### Band gaps of crystals that contain selenium

The table below gives band gaps for 9 crystals that contain selenium, calculated with HSEsol using VASP. The structures used here are not relaxed with the same method. They were relaxed earlier with HSE06. The mean atomic mass is included for reference. It follows from the formula and involves no calculation of the crystal.

| crystal | mean atomic mass (u) | band gap (eV) |
|---|---|---|
| AgSbSeS (R3m) | 85.2 | 0.44 |
| InAgSeS (R3m) | 83.4 | 0.52 |
| Pb3TeSe2 (P2/m) | 151.2 | 0.52 |
| AgAsSeS (R3m) | 73.5 | 0.58 |
| InCd2AgSe4 (I-42m) | 95.4 | 1.07 |
| Zn6SeS5 (P-62m) | 52.6 | 1.15 |
| Cd6SeS5 (P-62m) | 76.1 | 1.32 |
| Mg2Zn2HgSe5 (I-4m2) | 77.5 | 1.76 |
| Mg6Se5S (C2/m) | 47.7 | 2.72 |

As a rule, the band gap is smaller where the mean atomic mass is higher. This is a tendency, not a strict law. InCd2AgSe4 and InAgSeS are an example where the tendency fails: the mean atomic mass of InCd2AgSe4 is higher (95.4 u against 83.4 u), and still its band gap, 1.07 eV, is larger than the 0.52 eV found for InAgSeS. On average, the band gap is 0.65 eV for the 4 crystals that contain silver, and 1.49 eV for the rest.